Table of band gap, ionisation energy and electron affinity: single layers

Below are the band gap, ionisation energy and electron affinity of 11 single layers, as calculated using HSE06 in VASP. Structural relaxation was carried out separately, with PBE, prior to these calculations.

| crystal | band gap (eV) | ionisation energy (eV) | electron affinity (eV) |
|---|---|---|---|
| CdI2 | 3.5 | 7.109 | 3.6 |
| CdSnBr6 | 3.1 | 8.085 | 5.0 |
| PtO2 | 3.3 | 8.383 | 5.1 |
| TaIBrO | 1.9 | 5.777 | 3.9 |
| Zr2SeS3 | 1.6 | 6.593 | 5.0 |
| HgSnBr6 | 2.9 | 7.914 | 5.0 |
| In2TlI3 | 2.9 | 5.294 | 2.4 |
| FeCl3 | 2.9 | 8.733 | 5.9 |
| Zr2Hf2TeSe3S4 | 1.0 | 5.977 | 5.0 |
| ZnSnBr6 | 3.0 | 8.068 | 5.0 |
| PbBi2Te4 | 1.4 | 5.840 | 4.4 |

At the top of the range for electron affinity is FeCl3, with 5.9 eV. At the bottom is In2TlI3, with 2.4 eV. The data suggest that the electron affinity is generally larger for crystals with a higher ionisation energy. This does not hold for every pair. CdI2 has the higher ionisation energy (7.109 eV against 5.977 eV for Zr2Hf2TeSe3S4), yet its electron affinity is smaller: 3.6 eV against 5.0 eV. The 3 crystals that contain iodine have a mean electron affinity of 3.3 eV, against 5.0 eV for the remainder.